Electron affinity, ionisation energy and band gap of films with (010) faces

For 10 films with (010) faces, the table gives the electron affinity, ionisation energy and band gap as calculated with LDA in SIESTA 5.4.2. We relax the crystal structures with PBEsol before these calculations.

| crystal | crystal structure | film | electron affinity (eV) | ionisation energy (eV) | band gap (eV) |
|---|---|---|---|---|---|
| SiSn(010) | Amm2 | 12.7 Å, H-capped | 3.647 | 4.519 | 0.9 |
| Si5Sn(010) | Imm2 | 5.9 Å, H-capped | 3.398 | 4.467 | 1.1 |
| AgBi2S3Cl(010) | P2_1/m | 9.9 Å | 4.237 | 5.320 | 1.1 |
| SiO2(010) | Cc | 13.1 Å | 5.323 | 6.786 | 1.5 |
| AlBN2(010) | Cm | 5.4 Å | 3.156 | 5.348 | 2.2 |
| TlBiCl4(010) | Cmmm | 5.1 Å | 4.406 | 6.653 | 2.2 |
| Zn2SeS(010) | Cm | 9.7 Å | 3.548 | 6.011 | 2.5 |
| ZnSiN2(010) | Pna2_1 | 9.4 Å | 3.520 | 6.265 | 2.7 |
| ZrO2(010) | Pca2_1 | 10.1 Å | 3.940 | 7.171 | 3.2 |
| ZrHfO4(010) | Pc | 5.0 Å | 4.044 | 7.378 | 3.3 |

The table places ZrHfO4(010) at one end of the band gap range, with 3.3 eV, and SiSn(010) at the other, with 0.9 eV. In most cases, a larger band gap goes together with a higher ionisation energy. Compare Zn2SeS(010) with SiO2(010): Zn2SeS(010) has the larger band gap, 2.5 eV against 1.5 eV, while its ionisation energy of 6.011 eV is lower than the 6.786 eV of SiO2(010). The 4 crystals that contain silicon have a mean band gap of 1.6 eV, the others one of 2.4 eV.